## Films with (110) faces that contain oxygen: calculated ionisation energy and minimum direct gap

The table below lists the ionisation energy and minimum direct gap of 10 films with (110) faces that contain oxygen, calculated with HSE06 in VASP. All structures used here were relaxed beforehand with PBEsol.

| crystal | crystal structure | film | ionisation energy (eV) | minimum direct gap (eV) |
|---|---|---|---|---|
| Sc2Si2O7(110) | C2/m | 15.2 Å | 8.4 | 6.201 |
| ThSiO4(110) | – | 13 Å, O at the surface | 8.1 | 5.924 |
| TiO2(110) | I4_1/amd | 8.0 Å | 8.0 | 4.140 |
| Si2N2O(110) | Cmc2_1 | 9.4 Å | 7.7 | 5.359 |
| MoSnO4(110) | I4_1md | 4.7 Å | 7.3 | 3.885 |
| Zn2SeO(110) | – | 8 Å, O at the surface | 6.0 | 1.632 |
| MgO(110) | rock salt | 22.3 Å | 5.7 | 3.551 |
| CdO(110) | rock salt | 6.7 Å | 5.7 | 0.649 |
| La2YCu3O6(110) | C2/m | 7.2 Å | 5.0 | 3.676 |
| KTi2AlO6(110) | Amm2 | 6.4 Å | 4.6 | 1.533 |

For most of the crystals, a higher ionisation energy goes together with a larger minimum direct gap. An exception is Zn2SeO(110): its ionisation energy (6.0 eV) is higher than that of La2YCu3O6(110) (5.0 eV), yet its minimum direct gap (1.632 eV) is smaller than that of La2YCu3O6(110) (3.676 eV).